Density, bulk modulus and volume per atom in crystals that contain platinum, computed values

Here you find calculated density, bulk modulus and volume per atom for 15 crystals that contain platinum. The method is SevenNet-l3i5, and the program is SevenNet. The mean atomic mass is taken from the formula. It is not a result of the calculations.

```
crystal              mean atomic mass (u)  density (g/cm³)  bulk modulus (GPa)  volume per atom (Å³)
PdPtTe2 (P-3m1)                    139.18             10.3                 100                22.338
PtSi (zinc blende)                 111.58              9.3                 107                19.935
Cu2Pt2Te3S (I4/mmm)                116.51              9.7                 107                19.922
LaPt2Si2 (I4/mmm)                  117.05             10.5                 132                18.558
Pd3PtGe2Sn2 (Pm)                   112.13             10.1                 108                18.430
Ni2PdPtGe4 (Pm)                     88.68              9.7                 140                15.139
TiPtSi (Pnma)                       90.34             10.0                 188                15.002
Fe7Pd6Pt (P4/mmm)                   87.47             10.3                 157                14.062
Co2Pt2Si3Ge (Pm)                    83.11             10.0                 165                13.764
Al3NiPtRh (P4mm)                    72.94              8.9                 183                13.540
CoNiPt2 (I-4m2)                    126.95             15.6                 236                13.477
Ni2Pd3PtSi3 (Amm2)                  79.55              9.8                 189                13.416
FeNi4Pt2 (R-3m)                     97.25             12.7                 248                12.716
Ni3Pt2RuSi3 (Amm2)                  83.51             11.0                 230                12.614
Co3Ni7PdPt (Pmmm)                   74.10             10.5                 215                11.764
```

The bulk modulus spans from 100 GPa for PdPtTe2 to 248 GPa for FeNi4Pt2. Compare the bulk modulus and volume per atom columns. Mostly, where the bulk modulus is higher, the volume per atom is smaller. The trend is not strict. For TiPtSi the bulk modulus is 188 GPa, for Co2Pt2Si3Ge it is 165 GPa. So TiPtSi has the higher bulk modulus. But the volume per atom of TiPtSi (15.002 Å³) is larger than that of Co2Pt2Si3Ge (13.764 Å³).